## Table: density, volume per atom and elastic constant C11 of crystals that contain selenium

For 16 crystals that contain selenium, the table lists density, volume per atom and elastic constant C11. These are calculated values, obtained with MACE-MPA-0 in MACE.

| crystal | structure | density (g/cm³) | volume per atom (Å³) | C11 (GPa) |
|---|---|---|---|---|
| Sc2SeO2 | I4/mmm | 4.5 | 14.9 | 213.2 |
| CrAuSe2 | P-3m1 | 8.3 | 20.4 | 103.4 |
| MnCoTeSe | P3m1 | 7.1 | 18.7 | 102.2 |
| MnCdSe2 | R-3m | 6.1 | 22.2 | 100.1 |
| Cd2SeO | P-4m2 | 6.0 | 22.2 | 93.0 |
| Zn6TeSe3S2 | P3m1 | 4.8 | 23.5 | 88.6 |
| Mg3Se2S | I-4m2 | 2.8 | 25.9 | 81.5 |
| MgCr2Se4 | spinel | 4.7 | 22.4 | 80.1 |
| Zn3Hg2Se4S | R3m | 6.1 | 25.7 | 79.6 |
| SnPb4Se2S3 | I4/mmm | 7.1 | 28.1 | 75.9 |
| Mg4TeSe3 | R3m | 3.3 | 28.8 | 72.5 |
| LiInTeSe | P3m1 | 5.5 | 24.7 | 62.7 |
| CdHgTeSe | P3m1 | 6.4 | 33.6 | 55.4 |
| InAgSe2 | P3m1 | 5.4 | 29.3 | 53.2 |
| ZnPbSeS | R3m | 5.4 | 29.3 | 51.6 |
| NaLi3TiSe4 | P-43m | 2.8 | 26.5 | 43.8 |

Sc2SeO2 has the highest elastic constant C11 in the table, at 213.2 GPa, and NaLi3TiSe4 the lowest, at 43.8 GPa. On the whole, crystals with a higher elastic constant C11 have a smaller volume per atom, though not without exceptions. CdHgTeSe has a higher elastic constant C11 than NaLi3TiSe4 (55.4 GPa against 43.8 GPa), but its volume per atom, 33.6 Å³, is larger than that of NaLi3TiSe4, 26.5 Å³.